**Calculated values of shear modulus, elastic constant C33, elastic constant C12 and mean nearest-neighbour distance across crystals that contain zirconium**

For 11 crystals that contain zirconium, the shear modulus, elastic constant C33, elastic constant C12 and mean nearest-neighbour distance were calculated with LDA using CP2K 2026.2, and the results are collected in the table below.

| crystal | shear modulus (GPa) | C33 (GPa) | C12 (GPa) | mean nearest-neighbour distance (Å) |
|---|---|---|---|---|
| ZrTiCo2Sb2 (P-4m2) | 83.54 | 304.34 | 123 | 2.540 |
| ZrGeO4 (I-4m2) | 57.36 | 273.35 | 104 | 1.909 |
| ZrSiS (P4/nmm) | 104.32 | 258.16 | 85 | 2.569 |
| ZrTe (WC type) | 64.62 | 215.50 | 68 | 2.882 |
| ZrGeTe (P4/nmm) | 56.73 | 101.32 | 68 | 2.823 |
| ZrS2 (CdI2 type) | 31.70 | 54.84 | 30 | 2.528 |
| ZrTiSe2S2 (P-3m1) | 30.88 | 54.30 | 28 | 2.524 |
| ZrSeS (P3m1) | 28.24 | 48.52 | 28 | 2.570 |
| ZrTiSe4 (P-3m1) | 27.67 | 52.38 | 25 | 2.590 |
| ZrPCl (P3m1) | 23.48 | 42.94 | 25 | 2.545 |
| ZrSeS (P-3m1) | 27.72 | 49.01 | 25 | 2.593 |

The elastic constant C33 ranges from 42.94 GPa for ZrPCl to 304.34 GPa for ZrTiCo2Sb2. Sorting the table by elastic constant C33 shows the elastic constant C12 generally increasing as well, with some exceptions. For ZrTiSe4 and ZrSeS (P3m1) the pattern is reversed: ZrTiSe4 has the higher elastic constant C33 (52.38 GPa vs 48.52 GPa) but the lower elastic constant C12 (25 GPa vs 28 GPa). For the 4 entries that contain selenium, the mean elastic constant C33 comes to 51.05 GPa. For all other entries it is 178.64 GPa.